Table of transverse speed of sound and density for crystals that contain barium

The table below lists transverse speed of sound and density for 11 crystals that contain barium, all calculated with SevenNet-0 in SevenNet.

```
crystal      structure  transverse speed of sound (km/s)  density (g/cm³)
Ba3Cd3SiGe2        R32                               1.7             5.41
Ba2LaVO6          C2/m                               2.1             5.96
BaZrO2             R3m                               2.1             5.14
Ba2RuSnO6        Fm-3m                               3.0             6.89
BaSrHfSnO6        P2/m                               3.4             7.14
BaSrRu2O6       P4/mmm                               2.8             6.67
Ba2TaRuO6        Fm-3m                               2.8             7.84
BaAl2AuGe         I4mm                               1.6             6.67
BaHf2PbO6         Pmm2                               2.9             8.99
Ba2CoNiO5       P4/mmm                               2.5             6.13
BaSrHfTiO6       F-43m                               3.8             6.70
```

In this set the density is highest for BaHf2PbO6 (8.99 g/cm³) and lowest for BaZrO2 (5.14 g/cm³). The density and the transverse speed of sound mostly rise together in this table. Against the trend, Ba2TaRuO6 combines a higher density than BaSrHfTiO6 (7.84 g/cm³ versus 6.70 g/cm³) with a lower transverse speed of sound (2.8 km/s versus 3.8 km/s). Close in density at 6.67 g/cm³ and 6.70 g/cm³, BaAl2AuGe and BaSrHfTiO6 stand well apart in transverse speed of sound, at 1.6 km/s and 3.8 km/s. Some of these crystals exist only on paper, and calculations like these do not tell whether all of them can be made.